Density, band gap and volume per atom of crystals that contain phosphorus

The table lists the calculated density, band gap and volume per atom of 10 crystals that contain phosphorus, obtained with PBE+D3 in GPAW. The column for mean atomic mass reflects the formula alone, not the calculations.

| crystal | structure | density (g/cm³) | band gap (eV) | volume per atom (Å³) | mean atomic mass (u) |
|---|---|---|---|---|---|
| LaP | rock salt | 5.21 | 0.000 | 27.1 | 84.94 |
| In4SbAs2P | Pm | 5.37 | 0.000 | 29.4 | 95.23 |
| In2SbP | P-4m2 | 5.25 | 0.000 | 30.2 | 95.59 |
| Al3AsPN | P3m1 | 3.14 | 0.000 | 17.7 | 33.47 |
| MgZnPI | P3m1 | 3.67 | 0.823 | 28.0 | 61.89 |
| GaInP2 | P-4m2 | 4.40 | 0.866 | 23.3 | 61.62 |
| AlGaAsP | Pmc2_1 | 3.82 | 1.101 | 22.0 | 50.65 |
| Al2AsP | P-4m2 | 3.04 | 1.452 | 21.8 | 39.96 |
| Al2GaP3 | Imm2 | 2.89 | 1.639 | 20.7 | 36.10 |
| AlP | wurtzite | 2.34 | 1.951 | 20.6 | 28.98 |

The band gap averages 1.229 eV among the 5 crystals that contain aluminium and 0.338 eV among the rest. Crystals with a larger band gap generally have a lower density. Although the band gap of GaInP2 is larger than that of Al3AsPN (0.866 eV against 0.000 eV), its density is higher (4.40 g/cm³ against 3.14 g/cm³).